For 21 crystals of space group C2/m, the density of states near the Fermi level and density given here were obtained from PBEsol calculations carried out with GPAW. The column of mean atomic masses is taken from the formulas and does not come from the calculations.

```
crystal      DOS within 0.2 eV of the Fermi level (states/eV per atom)  mean atomic mass (u)  density (g/cm³)
Ta6O                                                             0.525                   157           16.305
Nb2W3                                                            0.481                   147           15.051
IrRu                                                             0.907                   147           17.824
W2Mo3                                                            0.546                   131           14.080
GaIn4Te5                                                         0.431                   117            6.907
OsSe4                                                            0.342                   101            8.021
Ag3Mo5                                                           0.848                   100           10.554
Ge3Sn4                                                           0.474                    99            6.829
WN                                                               0.207                    99           15.374
Ti2Ta2Nb2C3                                                      0.463                    75            9.352
CsSrFe4As4                                                       0.802                    74            6.367
TiTa2NbC4                                                        0.322                    69           10.647
V2CoSe4                                                          0.732                    68            7.029
WMo3N4                                                           0.442                    66           11.172
TiTa2VC4                                                         0.413                    64           10.338
HfNb4N5                                                          0.389                    62            9.644
Zn4Fe3                                                           0.610                    61            8.282
TiAl6W                                                           0.243                    49            5.402
Na6ZnSn2                                                         0.112                    49            2.951
Li3Al2Sb2                                                        0.272                    45            3.623
Al4Ga                                                            0.407                    36            3.580
```

There is a general tendency for the mean atomic mass to be higher in crystals whose density is higher. The tendency does not hold for every pair. WMo3N4 has the higher density (11.172 g/cm³ against 6.907 g/cm³ for GaIn4Te5), yet its mean atomic mass of 66 u is lower than that of GaIn4Te5, at 117 u. Because density is mean atomic mass divided by volume per atom, the heavier atoms of GaIn4Te5 are more than offset by its larger volume per atom, 28.06 Å³ against 9.80 Å³ for WMo3N4, making GaIn4Te5 the less dense of the two. A further exception concerns TiTa2VC4 and Ge3Sn4: TiTa2VC4 has the higher density of the two, 10.338 g/cm³ against 6.829 g/cm³, yet its mean atomic mass is lower than that of Ge3Sn4, with 64 u compared with 99 u. With a volume per atom of 24.06 Å³, against 10.21 Å³ for TiTa2VC4, Ge3Sn4 ends up less dense even though its atoms are heavier. Density equals mean atomic mass divided by volume per atom, and here the volume wins.